### Calculated minimum direct gaps of crystals that contain lithium

Using VASP 6.6.1 with HSE03, I obtained the minimum direct gaps of 13 crystals that contain lithium, listed in the table below. The structures used here are those obtained from an earlier relaxation with PBE. The column with the mean atomic mass is determined by the formula of each crystal rather than by the calculations.

| crystal | structure | mean atomic mass (u) | minimum direct gap (eV) |
|---|---|---|---|
| NaLiNb2Se6 | R3 | 69.0 | 1.046 |
| LiTa2AuO6 | R3 | 66.2 | 2.767 |
| KLiTe | P4/nmm | 57.9 | 3.006 |
| LiAgGeS3 | P2_1 | 47.3 | 2.452 |
| NaLiNb2S6 | R3 | 40.8 | 1.519 |
| LiTi2BiO6 | Pmm2 | 40.8 | 4.353 |
| Na2LiInP2 | P-4m2 | 38.3 | 1.002 |
| Li3PSe2S2 | Fmm2 | 34.2 | 2.605 |
| NaLiNb2O6 | R3 | 31.2 | 4.409 |
| Li3As | Fm-3m | 23.9 | 2.905 |
| Li4TiO4 | Cmcm | 15.5 | 6.149 |
| Li2S | antifluorite | 15.3 | 5.043 |
| Li4SiCO6 | C2 | 13.7 | 5.264 |

As a rule, though with some exceptions, I find a lower mean atomic mass for crystals whose minimum direct gap is larger. This does not hold for LiTa2AuO6 and Na2LiInP2. Although the minimum direct gap of LiTa2AuO6 is larger (2.767 eV compared with 1.002 eV), its mean atomic mass of 66.2 u is higher than the 38.3 u of Na2LiInP2.